Using Quantum ESPRESSO 7.5 at the LDA level, we obtained the outward shift of the neighbours and gap between filled and empty levels of 8 point defects in crystals that contain gallium, as listed below.

\begin{tabular}{lrrrr}
\hline
crystal & crystal structure & defect & mean outward shift of neighbours (Å) & gap between filled and empty levels (eV) \\
\hline
Ga3AlN4 & Cmm2 & Ga-on-Al antisite, +1\% biaxial strain in the (110) plane, cell of 32 atoms & 0.045 & 2.23 \\
AlGaIn2O6 & P-6m2 & O vacancy (next to 3 Al), cell of 29 atoms & 0.026 & 0.16 \\
GaAl3N4 & P3m1 & Al vacancy (site 3 of 3), cell of 31 atoms & 0.222 & 0.00 \\
LiGaO2 & R-3m & Li vacancy, cell of 27 atoms & 0.065 & 0.00 \\
GaIn3N4 & P6\_3mc & In-on-Ga antisite, cell of 32 atoms & 0.145 & 0.14 \\
GaN & zinc blende & Ga vacancy, cell of 31 atoms & 0.176 & 0.12 \\
Ga2AsP & P-4m2 & P vacancy, cell of 31 atoms & -0.225 & 0.00 \\
GaIn2N3 & P3m1 & N vacancy (site 1 of 6), cell of 35 atoms & -0.101 & 0.00 \\
\hline
\end{tabular}

No clear relation between outward shift of the neighbours and gap between filled and empty levels is apparent in this table. Separating the 3 crystals that contain aluminium from the rest gives mean gaps between filled and empty levels of 0.80 eV and 0.05 eV, respectively.